In this example we computed the density, mean nearest-neighbour distance and formation energy of 7 crystals that contain silver. Every calculation used PET-MAD-S 1.6 and was run in UPET.

| crystal | density (g/cm³) | mean nearest-neighbour distance (Å) | formation energy (eV/atom) |
|---|---|---|---|
| Na2AgPdF6 (Fm-3m) | 4.05 | 2.25 | -1.926 |
| AgGaS2 (Amm2) | 5.14 | 2.43 | -0.302 |
| Ag6SeC (P-6m2) | 8.58 | 2.46 | 0.653 |
| Ag2Se (P2_12_12_1) | 8.13 | 2.65 | -0.132 |
| AgAu2Pt (F-43m) | 16.84 | 2.82 | 0.063 |
| LiAg3 (P6_3/mmc) | 8.24 | 2.84 | -0.109 |
| Ca2InAg (Amm2) | 4.41 | 3.08 | -0.411 |

When we sorted the crystals by density, the formation energy mostly rose along with it: where the density was higher, the formation energy was usually higher too. Not all crystals followed this. Compared with Ag6SeC, AgAu2Pt had a higher density, 16.84 g/cm³ against 8.58 g/cm³, and still a lower formation energy, 0.063 eV/atom against 0.653 eV/atom. The density was highest for AgAu2Pt at 16.84 g/cm³ and lowest for Na2AgPdF6 at 4.05 g/cm³.